Calculated density of states near the Fermi level and work function for films that contain phosphorus

For 11 films that contain phosphorus the density of states near the Fermi level and work function were computed with LDA, using VASP, and the results are listed below.

| crystal | crystal structure | film | DOS within 0.2 eV of the Fermi level (states/eV per atom) | work function (eV) |
|---|---|---|---|---|
| Ta10Bi2As3P5(010) | – | 8 Å, Bi at the surface | 0.44 | 4.64 |
| W3Mo3Ge4P2(10-10) | – | 8 Å, P at the surface | 0.80 | 4.91 |
| W4SbP3(100) | – | 11 Å, Sb at the surface | 0.44 | 4.91 |
| Nb2AsP(010) | Imm2 | 8.4 Å | 0.71 | 4.81 |
| MnRhP4(110) | P2/m | 9.7 Å | 0.55 | 5.27 |
| Mo3P2C(10-10) | – | 8 Å, C at the surface | 0.63 | 4.55 |
| Mo2P2O(0001) | R-3m | 6.2 Å | 0.96 | 5.05 |
| MoP(10-10) | NiAs type | 8.3 Å | 0.66 | 5.02 |
| WP(100) | – | 11 Å, P at the surface | 0.48 | 5.15 |
| Mn3P2Te(100) | – | 8 Å, Te at the surface | 0.93 | 4.70 |
| W4P3C(100) | – | 11 Å, C at the surface | 0.38 | 5.35 |

For these crystals, knowing the density of states near the Fermi level does not help much in guessing the work function. The work function is largest for W4P3C(100), with 5.35 eV, and smallest for Mo3P2C(10-10), with 4.55 eV.